### The effective hole mass and band gap of crystals that contain indium

What follows is a set of 13 crystals that contain indium, with the effective hole mass and band gap of each worked out by calculation with PBEsol+D3 in SIESTA 5.4.2.

```
crystal,structure,hole mass (mₑ),band gap (eV)
ZnIn2SnO6,R3,1.98,1.023
Al5InP6,P31m,0.40,1.753
AlIn2N3,Cmc2_1,0.31,0.751
Al2GaIn3N6,Cm,0.29,0.738
In8SeS7,Cm,0.26,0.427
Al3In2As3P2,R3m,0.23,0.871
Al2InAs3,P3m1,0.17,0.951
AlIn4AsP4,Cm,0.17,0.872
AlIn3Hg2Te8,C2,0.14,0.693
In4Se3S,C2/m,0.12,0.404
GaIn3Se3S,P3m1,0.11,0.330
InSe,P6_3/mmc,0.10,0.301
In3AsP2,Imm2,0.07,0.359
```

Where the effective hole mass is larger, the band gap is usually larger as well. The comparison of Al2GaIn3N6 with Al2InAs3 goes against the trend. With 0.29 mₑ to 0.17 mₑ, Al2GaIn3N6 has the larger effective hole mass, but with 0.738 eV to 0.951 eV, its band gap is the smaller of the two. In8SeS7 and AlIn4AsP4 break the pattern too: In8SeS7 has the larger effective hole mass (0.26 mₑ against 0.17 mₑ), yet its band gap, at 0.427 eV, is smaller than that of AlIn4AsP4 (0.872 eV). For effective hole mass, ZnIn2SnO6 sits at the upper end of the table with 1.98 mₑ and In3AsP2 at the lower end with 0.07 mₑ.